For 11 crystals of space group Pm that contain oxygen, the table gives the transverse speed of sound, volume per atom, bulk modulus and longitudinal speed of sound calculated with MACE-MPA-0 in MACE.

| crystal | transverse speed of sound (km/s) | volume per atom (Å³) | bulk modulus (GPa) | longitudinal speed of sound (km/s) |
|---|---|---|---|---|
| MgZnCd2SO3 | 1.917 | 17.120 | 50.0 | 3.917 |
| MgZnBi4O12 | 2.510 | 14.073 | 81.2 | 4.415 |
| Ce2LuYO6 | 1.868 | 14.410 | 120.1 | 4.576 |
| La3TiO6 | 2.463 | 15.407 | 110.1 | 5.130 |
| Ca4Se3SO12 | 2.847 | 14.843 | 64.8 | 5.428 |
| ZnGa2In2CdO8 | 2.729 | 12.745 | 141.7 | 5.700 |
| CdGeH2O4 | 3.176 | 9.440 | 108.7 | 5.757 |
| MgSc2In2CdO8 | 2.793 | 13.775 | 117.4 | 5.809 |
| HfSi2SnO8 | 4.330 | 10.223 | 222.8 | 7.694 |
| ZrSi2SnO8 | 4.622 | 10.398 | 214.8 | 8.333 |
| TiSi2SnO8 | 5.165 | 9.768 | 223.1 | 8.971 |

Crystals with a higher longitudinal speed of sound mostly have a smaller volume per atom. Against the tendency, ZrSi2SnO8 has a higher longitudinal speed of sound than CdGeH2O4 (8.333 km/s against 5.757 km/s) and still a volume per atom that is larger, 10.398 Å³ against 9.440 Å³. La3TiO6 and MgZnBi4O12 also run against the trend. With 5.130 km/s against 4.415 km/s, La3TiO6 has the higher longitudinal speed of sound, but its volume per atom of 15.407 Å³ is larger than the 14.073 Å³ found for MgZnBi4O12.